This table covers 14 crystals that contain arsenic. Its columns hold the Fermi velocity, density and mean nearest-neighbour distance, which we obtain from PBEsol calculations in Quantum ESPRESSO.

| crystal | mean Fermi velocity (×10⁵ m/s) | density (g/cm³) | mean nearest-neighbour distance (Å) |
|---|---|---|---|
| RuAs (wurtzite) | 5.08 | 7.33 | 2.3433 |
| MgGeAs2 (R-3m) | 6.46 | 5.19 | 2.6724 |
| WAs (I4_1md) | 4.12 | 13.39 | 2.5459 |
| AgAs (NiAs type) | 7.23 | 7.80 | 2.7098 |
| MnPtAs (half-Heusler) | 6.29 | 10.38 | 2.5654 |
| LiRh2As (Heusler) | 2.88 | 9.51 | 2.5364 |
| CdSiAs2 (R3m) | 3.86 | 4.90 | 2.4107 |
| MgSiAs2 (P3m1) | 2.96 | 3.51 | 2.3814 |
| Al2AsP (R-3m) | 7.24 | 3.90 | 2.5475 |
| MgSiAs2 (R-3m) | 6.59 | 4.49 | 2.5983 |
| Cu3As (Cu3Au type) | 9.20 | 8.81 | 2.6055 |
| ScBAs2 (P3m1) | 2.55 | 4.78 | 2.2120 |
| GaAlAs2 (R-3m) | 7.38 | 5.53 | 2.6332 |
| MoAs (NiAs type) | 5.24 | 8.95 | 2.5395 |

Cu3As has the highest Fermi velocity in the table, 9.20 ×10⁵ m/s, and ScBAs2 has the lowest Fermi velocity, 2.55 ×10⁵ m/s. Crystals with a larger mean nearest-neighbour distance mostly have a higher Fermi velocity as well. The tendency fails for MgGeAs2 against Al2AsP: the mean nearest-neighbour distance of MgGeAs2 is larger (2.6724 Å versus 2.5475 Å), and still its Fermi velocity is lower (6.46 ×10⁵ m/s versus 7.24 ×10⁵ m/s).